**Films with (110) faces: work function and density of states near the Fermi level**

This table gives work function and density of states near the Fermi level for 16 films with (110) faces. None of these values are measured. They come from revPBE calculations carried out in GPAW. Structural relaxation was done beforehand with PBE.

```
crystal,crystal structure,film,work function (eV),DOS within 0.2 eV of the Fermi level (states/eV per atom)
Co2NiIr(110),Pmmm,8.4 Å,5.02,1.535
Nb(110),bcc,11.7 Å,4.40,1.432
SrMg(110),CsCl type,17.8 Å,2.74,1.010
WMo6(110),C2/m,8.7 Å,4.17,0.952
TiCo(110),–,"8 Å, Ti at the surface",3.98,0.789
YAu(110),CsCl type,12.7 Å,3.17,0.725
Fe2NiN3(110),–,"9 Å, Ni at the surface",4.74,0.701
Ga2SbN(110),–,"9 Å, N at the surface",4.64,0.656
TiRu(110),CsCl type,13.1 Å,4.26,0.637
MnFe2N3(110),–,"9 Å, Mn at the surface",4.97,0.518
Ti2TaN3(110),–,"9 Å, Ta at the surface",4.03,0.449
TiN(110),–,"9 Å, Ti at the surface",2.89,0.404
AlFe2N3(110),–,"9 Å, Al at the surface",4.31,0.398
PdPtSi2(110),Pmc2_1,9.2 Å,4.76,0.349
LiGaAgPTe(110),–,"10 Å, Ag at the surface",4.58,0.284
ZnPt(110),P4/mmm,18.3 Å,4.54,0.265
```

Sorting the table by work function does not bring the density of states near the Fermi level into any recognizable order.